We calculated the density and band gap of 11 crystals of space group Amm2 with rVV10, using the unnamed code. The table collects the results. The column with the mean atomic mass needs no calculation. The formula fixes it.

| crystal | density (g/cm³) | band gap (eV) | mean atomic mass (u) |
|---|---|---|---|
| AlBAs2 | 3.39 | 0.45 | 47 |
| AlB2P3 | 2.05 | 0.88 | 24 |
| GaB2PN2 | 3.07 | 1.07 | 25 |
| AlB2As3 | 3.52 | 0.72 | 46 |
| In2ICl | 4.73 | 1.03 | 98 |
| AlB2PN2 | 2.23 | 1.01 | 18 |
| InB2PN2 | 3.75 | 0.54 | 33 |
| MgSn3O4 | 4.99 | 0.99 | 56 |
| InB2N3 | 4.18 | 0.00 | 30 |
| ScNbGe2F6 | 4.37 | 0.00 | 40 |
| Sr2ZrHfO6 | 6.18 | 3.58 | 54 |

Crystals with a higher density mostly have a higher mean atomic mass too. Compare InB2N3 and AlBAs2. The density of InB2N3 is higher, 4.18 g/cm³ against 3.39 g/cm³, but its mean atomic mass is lower: 30 u against 47 u. Volume per atom: 22.99 Å³ for AlBAs2, 11.80 Å³ for InB2N3. Density is mean atomic mass over this volume, so although the atoms of AlBAs2 are heavier, the larger volume makes it the less dense of the two.